# Platinum-doped crystals, with calculated change in volume per atom, distance to the site's neighbours and substitution energy

Using UPET 0.3.1 and PET-MAD-S 1.6, the change in volume per atom, distance to the site's neighbours and substitution energy were calculated for 8 platinum-doped crystals. The results are tabulated below.

| crystal | crystal structure | defect | change in volume (%) | mean distance to neighbours (Å) | substitution energy (eV) |
|---|---|---|---|---|---|
| NiSi2 | fluorite | Pt-doped, cell of 48 atoms | 0.345 | 2.56 | -1.57 |
| Hf2CuSb3 | P-4m2 | Pt-doped, cell of 24 atoms | 0.198 | 2.86 | -1.33 |
| Cu3Pd | Cu3Au type | Pt-doped, cell of 32 atoms | 0.175 | 2.60 | -0.18 |
| Au | hcp | Pt-doped, cell of 36 atoms | -0.479 | 2.91 | 0.10 |
| Ir3Mo | P6_3/mmc | Pt-doped, cell of 24 atoms | 0.299 | 2.75 | 0.23 |
| Ta2Si | I4/mcm | Pt-doped, cell of 24 atoms | 1.655 | 2.66 | 0.60 |
| GaSb | zinc blende | Pt-doped, cell of 32 atoms | -0.505 | 2.56 | 0.71 |
| MoP2 | Cmc2_1 | Pt-doped, cell of 36 atoms | 1.179 | 2.57 | 1.86 |

In this set of crystals, the substitution energy shows no clear dependence on the change in volume per atom. Among the crystals listed, Pt-doped Ta2Si has the largest change in volume per atom, at 1.655 %, while Pt-doped GaSb has the smallest, at -0.505 %.

All defects considered here are neutral. Their energies are given for atoms exchanged with the pure elements.